Here are the distance to the site's neighbours and change in volume per atom for 7 point defects in crystals that contain yttrium. All values were calculated with MACE-MPA-0, using MACE 0.3.16.

| crystal | crystal structure | defect | mean distance to neighbours (Å) | change in volume (%) |
|---|---|---|---|---|
| Y2Si2O7 | C2/m | 16.7% Ga | 1.84 | 2.541 |
| Y2TaNbO8 | P2 | 6.25% N | 1.84 | 0.798 |
| YTaO4 | P2/c | Zr-doped, cell of 24 atoms | 2.15 | 2.261 |
| YAl4N5 | C2/m | Hf-doped, cell of 60 atoms | 2.17 | 1.819 |
| YAlN2 | P3m1 | 5.56% C | 2.23 | 0.947 |
| Y2MgSe4 | spinel | 12.5% Hf | 2.72 | −1.825 |
| GdY5 | Amm2 | 16.7% Sc | 3.54 | −0.652 |

The distance to the site's neighbours and the change in volume per atom mostly move in opposite directions here: when the distance to the site's neighbours is larger, the change in volume per atom tends to be smaller. This does not hold for Hf-doped YAl4N5 and Y2TaNbO8 with 6.25% N. Although Hf-doped YAl4N5 has a larger distance to the site's neighbours, 2.17 Å against 1.84 Å, its change in volume per atom of 1.819 % is larger than the 0.798 % of Y2TaNbO8 with 6.25% N. The change in volume per atom ranges from −1.825 % for Y2MgSe4 with 12.5% Hf to 2.541 % for Y2Si2O7 with 16.7% Ga.